We ran PBE calculations in VASP for 8 crystals that contain bromine and report their volume per atom and density in the following table. The mean atomic mass is not a result of the calculations. It follows directly from the formula. The densities here come from PBE, which usually gives volumes slightly larger than measured and therefore densities slightly too low.

\begin{tabular}{lrrr}
\hline
crystal & volume per atom (Å³) & density (g/cm³) & mean atomic mass (u) \\
\hline
HfBr (P4/mmm) & 20.4 & 10.5 & 129.20 \\
PtBr (wurtzite) & 24.6 & 9.3 & 137.49 \\
V3Br (I4/mmm) & 14.4 & 6.7 & 58.18 \\
CoBr (P6/mmm) & 21.1 & 5.5 & 69.42 \\
Sb2Br3 (R-3m) & 35.2 & 4.6 & 96.65 \\
KPrBr4 (P4/mmm) & 34.7 & 4.0 & 83.27 \\
SnBrCl3 (P6\_3/mmc) & 30.5 & 3.3 & 60.99 \\
TiBrF3 (R3m) & 27.2 & 2.3 & 36.95 \\
\hline
\end{tabular}

HfBr has the highest density in the table, 10.5 g/cm³, and TiBrF3 the lowest, 2.3 g/cm³. In most cases, the crystal with the higher density also has the higher mean atomic mass. Against the tendency, the mean atomic mass of V3Br is lower than that of KPrBr4 (58.18 u against 83.27 u), even though V3Br has the higher density (6.7 g/cm³ against 4.0 g/cm³). Although the atoms of KPrBr4 are heavier than those of V3Br, each one occupies 34.7 Å³ compared with 14.4 Å³. Since density is mean atomic mass over volume per atom, this larger volume is what makes KPrBr4 the less dense crystal.